Calculated substitution energy, distance to the site's neighbours, change in volume per atom and density of states near the Fermi level of point defects in crystals that contain germanium

What follows is a table of 8 point defects in crystals that contain germanium with their substitution energy, distance to the site's neighbours, change in volume per atom and density of states near the Fermi level, each value calculated with HSE06 in the unnamed code.

```
crystal     crystal structure                      defect  substitution energy (eV)  mean distance to neighbours (Å)  change in volume (%)  DOS within 0.4 eV of the Fermi level (states/eV per atom)
CaNiGe                 P4/nmm  Ga-doped, cell of 24 atoms                     0.293                             2.43                 0.722                                                        0.5
BaIrGe                 P4/nmm  As-doped, cell of 48 atoms                    -0.488                             2.44                -0.406                                                        0.5
Hf4Co7Ge6               Im-3m  Ti-doped, cell of 34 atoms                     0.430                             2.72                -0.947                                                        0.4
Ti10Si3Ge3              P-62m  Ga-doped, cell of 32 atoms                     0.924                             2.75                 0.582                                                        0.4
SrNi2Ge              P6_3/mmc  Cu-doped, cell of 32 atoms                     0.252                             2.47                 0.677                                                        0.4
HfCo4Ge6                I-42m  Zn-doped, cell of 33 atoms                    -0.113                             2.41                -0.288                                                        0.3
BaMg2Ge2               I4/mmm  Pb-doped, cell of 25 atoms                     1.191                             2.96                 2.053                                                        0.3
TaGe2                  P6_222  Bi-doped, cell of 27 atoms                     2.142                             2.89                 2.681                                                        0.3
```

The largest distance to the site's neighbours belongs to Pb-doped BaMg2Ge2 and the smallest distance to the site's neighbours belongs to Zn-doped HfCo4Ge6, with values of 2.96 Å and 2.41 Å. The substitution energy follows the distance to the site's neighbours fairly well, in the sense that crystals whose distance to the site's neighbours is larger mostly have a higher substitution energy too. Not every pair fits, though. As-doped BaIrGe has a distance to the site's neighbours of 2.44 Å and Ga-doped CaNiGe one of 2.43 Å, so As-doped BaIrGe is the one with the larger distance to the site's neighbours, and still its substitution energy of -0.488 eV is lower than the 0.293 eV of Ga-doped CaNiGe. The defects considered are neutral, and the energies are for exchanging atoms with the pure elements.